Worked example: volume per atom and density of states near the Fermi level for crystals of space group Cmmm that contain platinum

The table lists 13 crystals of space group Cmmm that contain platinum together with their volume per atom and density of states near the Fermi level. All values were calculated with r2SCAN in VASP.

```
crystal,volume per atom (Å³),DOS within 0.2 eV of the Fermi level (states/eV per atom)
PtIr,15.1,1.1
AuPt3,15.8,1.1
Fe4Co3Pt,12.1,0.7
Al4CoNiPt2,12.9,0.4
Al4NiPt2Rh,13.4,0.4
Al4CuPt2Ir,13.8,0.3
Al4CoPtRu2,13.1,0.3
Al4CuPt,16.7,0.3
Al3Pt5,14.6,0.3
Cu5Pt,12.2,0.3
Al4NiCuPt2,13.4,0.3
Al4CoPtRh2,13.1,0.3
Al4CuAgPt2,14.5,0.2
```

For Al4CuPt the volume per atom is 16.7 Å³, the largest value in the table. For Fe4Co3Pt it is 12.1 Å³, the smallest value. Plotting the volume per atom against the density of states near the Fermi level would give a scattered picture. In this table the two show no clear connection. Split the table into two groups. The 4 crystals that contain cobalt have a mean volume per atom of 12.8 Å³. The others have a mean of 14.4 Å³.